Elastic constant C12, shear modulus, Debye temperature and formation energy for a set of crystals of space group P-3m1

The table below lists the elastic constant C12, shear modulus, Debye temperature and formation energy of 15 crystals of space group P-3m1, all of which were calculated with LDA in SIESTA.

| crystal | C12 (GPa) | shear modulus (GPa) | elastic Debye temperature (K) | formation energy (eV/atom) |
|---|---|---|---|---|
| BaLi2S2 | 21.58 | 28.55 | 347.93 | −1.86 |
| K2BaS2 | 25.70 | 16.09 | 244.51 | −1.74 |
| BaNa2S2 | 25.99 | 23.38 | 303.30 | −1.74 |
| CaMg2Bi2 | 29.67 | 26.41 | 228.92 | −0.62 |
| Pb3SeS2 | 31.66 | 34.56 | 230.82 | −0.67 |
| BaAg2S2 | 54.97 | 22.21 | 225.18 | −1.07 |
| Al6Ni2Ru | 86.05 | 49.43 | 440.25 | −0.38 |
| Cd2HgF6 | 105.23 | 33.24 | 297.34 | −2.28 |
| ZnCd2F6 | 115.34 | 29.00 | 316.38 | −2.50 |
| Ni2RuGe6 | 121.66 | 29.27 | 262.06 | −0.13 |
| TiVN2 | 136.79 | 202.76 | 932.86 | −1.92 |
| HfMoN2 | 194.14 | 214.12 | 637.50 | −1.52 |
| TiMoN2 | 216.10 | 239.48 | 878.77 | −1.67 |
| TaVN2 | 256.61 | 230.89 | 701.49 | −1.66 |
| NbVN2 | 256.99 | 216.81 | 837.11 | −1.67 |

In most cases, the crystals whose shear modulus is higher are also those whose elastic constant C12 is higher. This tendency does not hold everywhere. BaLi2S2 has a higher shear modulus than BaAg2S2 (28.55 GPa against 22.21 GPa), yet its elastic constant C12 of 21.58 GPa is lower than the 54.97 GPa of BaAg2S2. Another pair that departs from the tendency is Pb3SeS2 and ZnCd2F6. Although the shear modulus of Pb3SeS2 is higher, at 34.56 GPa compared with 29.00 GPa, its elastic constant C12 is lower, with 31.66 GPa against 115.34 GPa for ZnCd2F6.